The table lists the ionisation energy, electron affinity and band gap of 10 films that contain fluorine, calculated with PBE in CP2K 2026.2. A relaxation with PBEsol provides the crystal structures used here.

| crystal | crystal structure | film | ionisation energy (eV) | electron affinity (eV) | band gap (eV) |
|---|---|---|---|---|---|
| RbLiF2(001) | C2/c | 3.9 Å | 6.02 | 0.97 | 5.0 |
| SrPbF4(11-20) | R-3m | 8.3 Å | 6.04 | 1.23 | 4.8 |
| BaSrI2F2(010) | P2_1/m | 6.8 Å | 5.57 | 1.51 | 4.1 |
| LuF3(10-10) | P-3m1 | 13.4 Å | 8.90 | 2.02 | 6.9 |
| CsRbTiF6(11-20) | P3m1 | 6.0 Å | 7.54 | 2.52 | 5.0 |
| TiInF4(110) | P-43m | 7.2 Å | 3.23 | 2.88 | 0.4 |
| ZnPbPF(100) | P4/nmm | 7.9 Å | 4.71 | 3.47 | 1.2 |
| CsReN2F2(001) | C2/c | 9.2 Å | 5.23 | 3.55 | 1.7 |
| ZnCdNF(11-20) | P3m1 | 6.8 Å | 4.89 | 4.72 | 0.2 |
| Si4F(111) | – | 13 Å, H-capped, F at the surface | 6.61 | 5.69 | 0.9 |

In most pairs of crystals, the one with the higher ionisation energy also has the larger band gap. Compare Si4F(111) with BaSrI2F2(010): Si4F(111) has the higher ionisation energy (6.61 eV versus 5.57 eV) but the smaller band gap (0.9 eV versus 4.1 eV).